Here are 10 crystals of space group P4/nmm that contain sulfur with their band gaps, calculated with LDA using GPAW 26.7.0. Only the mean atomic mass is not a result of the calculations, since it follows from the formula.

| crystal | mean atomic mass (u) | band gap (eV) |
|---|---|---|
| HfGeS | 94.4 | 0.00 |
| LaFeAsS | 75.4 | 0.00 |
| BaAgSF | 74.1 | 1.41 |
| ZrS | 61.6 | 0.00 |
| ZrSiS | 50.5 | 0.00 |
| NiS | 45.4 | 0.00 |
| RbLiS | 41.5 | 2.90 |
| NaCuS | 39.5 | 0.43 |
| KLiS | 26.0 | 3.25 |
| NaLiS | 20.7 | 3.19 |

Where the band gap is larger, the mean atomic mass tends to be lower. Compare BaAgSF with NiS. The band gap of BaAgSF is larger (1.41 eV against 0.00 eV), and still its mean atomic mass of 74.1 u is higher than that of NiS, which is 45.4 u. Taking the 3 crystals that contain lithium, the mean band gap is 3.11 eV, against 0.26 eV for the rest. The series NaLiS 3.19 eV, KLiS 3.25 eV, RbLiS 2.90 eV replaces one element by the next one down its group, and the band gap goes up at some steps and down at others.